## Calculated band gaps of crystals of space group C222_1

The following table holds results for 18 crystals of space group C222_1, namely their band gaps. These were computed with r2SCAN in VASP. Before these calculations, the structures had been relaxed with a different method, PBEsol. The mean atomic mass is taken from the formula of each crystal and does not come from the calculations.

| crystal | band gap (eV) | mean atomic mass (u) |
|---|---|---|
| LaGaSb2 | 0.000 | 113.04 |
| Ga2InSb3 | 0.245 | 103.26 |
| Ga2InAs3 | 0.575 | 79.84 |
| Ga3SbAs2 | 0.645 | 80.13 |
| LaN3O9 | 0.979 | 24.99 |
| Al2BP3 | 1.279 | 26.28 |
| Ga2InP3 | 1.765 | 57.86 |
| LaSb3O9 | 2.162 | 49.86 |
| MgZnCdS3 | 2.675 | 49.71 |
| SnO2 | 2.724 | 50.24 |
| Na2ZnGeO4 | 3.229 | 31.00 |
| Lu3TaO7 | 3.745 | 74.35 |
| Y3TaO7 | 4.003 | 50.88 |
| GeO2 | 4.138 | 34.88 |
| NaLiAl2S4 | 4.169 | 26.52 |
| NaLiAl2O4 | 4.806 | 18.49 |
| LaP3O9 | 5.833 | 28.91 |
| SiO2 | 6.231 | 20.03 |

At 6.231 eV, the band gap of SiO2 is the largest in this set, while LaGaSb2 has the smallest band gap, 0.000 eV. As a general tendency, the band gap and the mean atomic mass move in opposite directions: crystals whose band gap is larger usually have a lower mean atomic mass. This does not hold for Y3TaO7 and LaN3O9. Although Y3TaO7 has the larger band gap of the two (4.003 eV against 0.979 eV), its mean atomic mass is higher, at 50.88 u against 24.99 u. In the series SiO2 6.231 eV, GeO2 4.138 eV, SnO2 2.724 eV, only one element changes, moving down a group of the periodic table, and the band gap falls at each step.